The calculations covered 10 films with (001) faces. They were done in VASP with PBEsol. The table records the mean nearest-neighbour distance and surface energy for each.

| crystal | crystal structure | film | mean nearest-neighbour distance (Å) | surface energy (J/m²) |
|---|---|---|---|---|
| Ta(001) | bcc | 9.8 Å | 2.77 | 2.7 |
| NiPd(001) | C2/m | 17.3 Å | 2.50 | 2.1 |
| ZrS2(001) | P2_1/c | 9.3 Å | 2.45 | 0.9 |
| Co3Ni2Si10(001) | C2/m | 8.0 Å | 2.29 | 2.1 |
| Zr2N2O(001) | Pnma | 12.6 Å | 2.10 | 2.2 |
| Y2HfO5(001) | Cmcm | 10.8 Å | 2.08 | 1.4 |
| MoB(001) | Cmcm | 7.7 Å | 2.03 | 3.8 |
| AgAsO2(001) | C2 | 12.6 Å | 1.90 | 0.3 |
| HfGeO4(001) | I4_1/a | 7.8 Å | 1.83 | 1.1 |
| FeB4(001) | Pnnm | 6.0 Å | 1.72 | 2.9 |

The surface energy was highest for MoB(001) (3.8 J/m²) and lowest for AgAsO2(001) (0.3 J/m²). In these crystals, the surface energy did not follow the mean nearest-neighbour distance in any clear way. The 4 crystals that contain oxygen had a mean surface energy of 1.2 J/m². The others averaged 2.4 J/m².